### Computed mean nearest-neighbour distance, surface energy and ionisation energy for films that contain tin

We collect here the mean nearest-neighbour distance, surface energy and ionisation energy of 11 films that contain tin. PBEsol calculations in Quantum ESPRESSO provide every value.

| crystal | crystal structure | film | mean nearest-neighbour distance (Å) | surface energy (J/m²) | ionisation energy (eV) |
|---|---|---|---|---|---|
| Li2SnN2(10-11) | P-3m1 | 5.0 Å | 2.0749 | 1.002 | 3.14 |
| Si6SnC(11-20) | R3m | 3.7 Å | 2.1218 | 0.919 | 4.74 |
| Sn3N4(0001) | P6_3/m | 5.2 Å | 2.0107 | 1.716 | 5.68 |
| Mg2Sn(111) | antifluorite | 7.8 Å | 2.8594 | 0.515 | 3.54 |
| HfSnO4(100) | Cmmm | 13.5 Å | 2.0210 | 1.028 | 7.52 |
| Sn2SeS(11-20) | R-3m | 4.1 Å | 2.6511 | 0.213 | 4.86 |
| CsRbSnF6(11-20) | P3m1 | 6.2 Å | 2.1575 | 0.248 | 7.83 |
| SnO2(001) | rutile | 6.4 Å | 1.9883 | 1.834 | 6.95 |
| ZnSnSb2(110) | I-42d | 8.9 Å | 2.6679 | 0.537 | 4.52 |
| CaSnO3(0001) | R-3 | 5.1 Å | 2.0992 | 0.818 | 4.00 |
| Cd2SnO4(010) | Pbam | 10.0 Å | 2.1013 | 0.927 | 5.96 |

On the whole, the mean nearest-neighbour distance falls as the surface energy rises: where the surface energy is higher, the mean nearest-neighbour distance is mostly smaller. Compare Mg2Sn(111) with Sn2SeS(11-20): the surface energy of Mg2Sn(111), 0.515 J/m², exceeds that of Sn2SeS(11-20), 0.213 J/m², yet the mean nearest-neighbour distance of Mg2Sn(111), 2.8594 Å, is larger than the 2.6511 Å of Sn2SeS(11-20). At the top of the range in mean nearest-neighbour distance stands Mg2Sn(111) with 2.8594 Å. At the bottom stands SnO2(001) with 1.9883 Å.